### Table of degree of spin polarisation near the Fermi level and Fermi velocity for crystals that contain aluminium

The table lists the degree of spin polarisation near the Fermi level and Fermi velocity of 10 crystals that contain aluminium, calculated with PBE in FLEUR. Structures were not relaxed with the method used here but earlier, with PBEsol.

| crystal | structure | degree of spin polarisation (%) | mean Fermi velocity (×10⁵ m/s) |
|---|---|---|---|
| Al3Co | P-6m2 | 12 | 4.0 |
| CrAlCo2 | Heusler | 100 | 1.3 |
| AlCo2Pt | Pmmm | 63 | 2.4 |
| TiAl2Ru | Heusler | 62 | 2.5 |
| AlCo2Rh | Immm | 64 | 2.6 |
| AlFeRe2 | Pmmm | 3 | 3.6 |
| AlFe2Mo | Heusler | 84 | 1.9 |
| AlFePtRh | Pmmm | 68 | 3.0 |
| MnAlCoNi | P4mm | 32 | 3.7 |
| MnAl | CsCl type | 83 | 2.7 |

CrAlCo2 has the highest degree of spin polarisation near the Fermi level in the table, 100 %, and AlFeRe2 the lowest, 3 %. On the whole, the Fermi velocity is lower where the degree of spin polarisation near the Fermi level is higher. Against this tendency, AlFePtRh has a higher degree of spin polarisation near the Fermi level than TiAl2Ru (68 % against 62 %) and still a higher Fermi velocity (3.0 ×10⁵ m/s against 2.5 ×10⁵ m/s).